Crystals that contain lutetium: formation energy and band gap

The table lists the formation energy and band gap of 16 crystals that contain lutetium. All values were calculated with PBE in VASP.

| crystal | structure | formation energy (eV/atom) | band gap (eV) |
|---|---|---|---|
| LuScPt2Bi2 | R3m | -0.943 | 0.0 |
| LuSe | rock salt | -1.577 | 0.0 |
| RbLuSO | R3m | -2.199 | 2.1 |
| LaLu2SbO6 | R32 | -2.892 | 1.1 |
| Lu2Y2SO5 | C2 | -3.200 | 3.5 |
| Lu3In2Pt3Sn | Amm2 | -0.982 | 0.0 |
| LuZrAu4 | C2/m | -0.765 | 0.0 |
| LuRuB4 | Pbam | -0.627 | 0.0 |
| LuMn2Sb2 | P-3m1 | -0.151 | 0.0 |
| LuYSn6 | P4/mmm | -0.381 | 0.0 |
| Lu2Al2InAs | Amm2 | -0.487 | 0.0 |
| Lu2AlGaIn2N6 | Pm | -0.632 | 1.4 |
| LuInSn | Imma | -0.186 | 0.0 |
| LuGaGe | Imma | -0.396 | 0.0 |
| NaLuAg8Sb4 | C2/m | -0.171 | 0.0 |
| LuScTa2O8 | C2 | -3.212 | 3.8 |

Crystals with a larger band gap mostly have a lower formation energy. There are exceptions. One exception is Lu2AlGaIn2N6. It has a larger band gap than LuSe (1.4 eV against 0.0 eV), but its formation energy is higher (-0.632 eV/atom against -1.577 eV/atom). Of the crystals listed, 4 contain oxygen. On average their formation energy is -2.876 eV/atom. The other crystals average -0.608 eV/atom. The highest formation energy belongs to LuMn2Sb2 (-0.151 eV/atom). The lowest formation energy belongs to LuScTa2O8 (-3.212 eV/atom).